Calculated with PET-OMat-S in UPET: change in volume per atom and distance to the site's neighbours for 16 point defects in crystals that contain cobalt.

| crystal | crystal structure | defect | change in volume (%) | mean distance to neighbours (Å) |
|---|---|---|---|---|
| Co3NiSi8 | Pm-3m | Al-doped, cell of 24 atoms | 4.61 | 2.51 |
| CoNiPd | P3m1 | 25% Ag | 4.49 | 2.68 |
| Co3Ni2Si10 | R-3m | 25% Au | 3.72 | 2.64 |
| V2Co3Si4 | P-3m1 | 16.7% Pd | 3.37 | 2.50 |
| Co2B | I4/mcm | 12.5% P | 2.99 | 2.21 |
| Fe5Co2NiPt2 | P4/mmm | 10% Ag | 2.19 | 2.72 |
| FeCo | CsCl type | In-doped, cell of 32 atoms | 2.17 | 2.58 |
| NaCoO2 | P6_3/mmc | Mn-doped, cell of 32 atoms | 1.35 | 1.97 |
| YCo5 | P6/mmm | 6.67% Zn | 1.19 | 2.47 |
| Fe5Co2Ni3 | P4/mmm | 10% Zn | 0.84 | 2.53 |
| Al8Co3Ir5 | Amm2 | 20% Pd | 0.81 | 2.62 |
| Co3Rh | P-6m2 | 25% Pd | 0.72 | 2.61 |
| Co3Ni2Pt2 | I4/mmm | 10% Ag | 0.38 | 2.69 |
| Co | P6_3/mmc | 2.78% Fe | 0.24 | 2.50 |
| Ga4FeCo3 | P4/mmm | 12.5% Al | −0.40 | 2.50 |
| Co2Rh | P3m1 | 25% Ni | −2.71 | 2.57 |

Sorting by change in volume per atom gives no clear trend in distance to the site's neighbours. Crystals that contain silicon (3 of them) average 3.90 % in change in volume per atom. The others average 1.10 %. Al-doped Co3NiSi8 has the largest change in volume per atom at 4.61 %. Co2Rh with 25% Ni has the smallest change in volume per atom at −2.71 %.